For 7 elemental crystals, the bulk modulus, Poisson's ratio and elastic constant C44 were calculated with RPBE, using SIESTA, and are listed in the table.

\begin{tabular}{lrrr}
\hline
crystal & bulk modulus (GPa) & Poisson's ratio & C44 (GPa) \\
\hline
C (diamond) & 417 & 0.0683 & 550 \\
Si (diamond) & 86 & 0.2035 & 77 \\
Ge (diamond) & 60 & 0.2286 & 49 \\
Sc (bcc) & 51 & 0.3773 & 32 \\
Sn (diamond) & 32 & 0.2418 & 25 \\
Mg (fcc) & 30 & 0.2894 & 21 \\
Ca (fcc) & 23 & 0.3306 & 19 \\
\hline
\end{tabular}

The highest bulk modulus in the table belongs to C, at 417 GPa, and the lowest to Ca, at 23 GPa. If the rows are arranged by bulk modulus, they are also arranged by elastic constant C44, with no crystal out of place.